Crystals that contain phosphorus, with calculated effective hole mass, minimum direct gap and formation energy

The table lists effective hole mass, minimum direct gap and formation energy for 8 crystals that contain phosphorus. All values were calculated with PBEsol+D3 in SIESTA 5.4.2.

| crystal | structure | hole mass (mₑ) | minimum direct gap (eV) | formation energy (eV/atom) |
|---|---|---|---|---|
| Al3SbAsP | P3m1 | 0.2 | 0.693 | -0.318 |
| Ga5Sb4P | I-4 | 0.1 | 0.335 | -0.161 |
| AlGa4As4P | Cm | 0.1 | 1.081 | -0.362 |
| Al5InP6 | P31m | 0.4 | 2.131 | -0.499 |
| Al3As2P | I-4m2 | 0.3 | 1.751 | -0.481 |
| Al6SbAs2P3 | Cm | 0.3 | 0.746 | -0.427 |
| Al2InAsP2 | I-4m2 | 0.2 | 1.706 | -0.397 |
| In3AsP2 | Imm2 | 0.1 | 0.359 | -0.202 |

The highest formation energy is that of Ga5Sb4P, at -0.161 eV/atom. The lowest formation energy is that of Al5InP6, at -0.499 eV/atom. Formation energy and minimum direct gap tend to move in opposite directions. Where the formation energy is higher, the minimum direct gap is mostly smaller. AlGa4As4P goes against this: its formation energy is higher than that of Al6SbAs2P3 (-0.362 eV/atom against -0.427 eV/atom), yet its minimum direct gap is larger (1.081 eV against 0.746 eV).